**Calculated formation energy, Young's modulus and bulk modulus of crystals that contain platinum**

Listed here are 18 crystals that contain platinum together with their formation energy, Young's modulus and bulk modulus. The calculations used rev-vdW-DF2 as implemented in CP2K.

| crystal | formation energy (eV/atom) | Young's modulus (GPa) | bulk modulus (GPa) |
|---|---|---|---|
| TiPtSe2S2 (P2/m) | -0.8392 | 54.7 | 38.4 |
| HfPtSe2S2 (P2/m) | -0.9752 | 54.0 | 38.6 |
| PtSnSe3S (C2/m) | -0.3886 | 59.7 | 39.2 |
| Pt2SnS6 (P-31m) | -0.5535 | 57.8 | 40.0 |
| HfPtS4 (P2/m) | -1.0886 | 60.7 | 40.9 |
| PtSnS4 (P3m1) | -0.4698 | 64.6 | 43.4 |
| PtSnS4 (P-3m1) | -0.4524 | 67.9 | 43.5 |
| PtSnS4 (P2/m) | -0.5164 | 70.9 | 44.2 |
| TaPtSnS6 (P3m1) | -0.7262 | 73.3 | 46.6 |
| PtMoSe4 (C2/m) | -0.2542 | 66.5 | 47.9 |
| Pt3Te4Se2 (R3) | -0.3831 | 78.3 | 53.3 |
| PtMoS4 (P2/m) | -0.5373 | 77.7 | 53.6 |
| PtReS4 (C2/m) | -0.3959 | 89.2 | 57.9 |
| PtAs2 (Pa-3) | -0.4594 | 208.8 | 136.4 |
| ScPt (CsCl type) | -1.2486 | 121.8 | 145.2 |
| PtIrSi2 (Pmn2_1) | -0.6388 | 255.6 | 204.0 |
| AgPt3 (Cu3Au type) | 0.0450 | 189.2 | 218.0 |
| TaPt2 (I4/mmm) | -0.7839 | 205.5 | 265.0 |

The formation energy and the bulk modulus of these crystals vary independently, as far as the table shows. Formation energy ranges from -1.2486 eV/atom for ScPt up to 0.0450 eV/atom for AgPt3. Similar formation energies (-0.4524 eV/atom for PtSnS4 (P-3m1), -0.4594 eV/atom for PtAs2) do not bring similar bulk moduli here: 43.5 GPa against 136.4 GPa.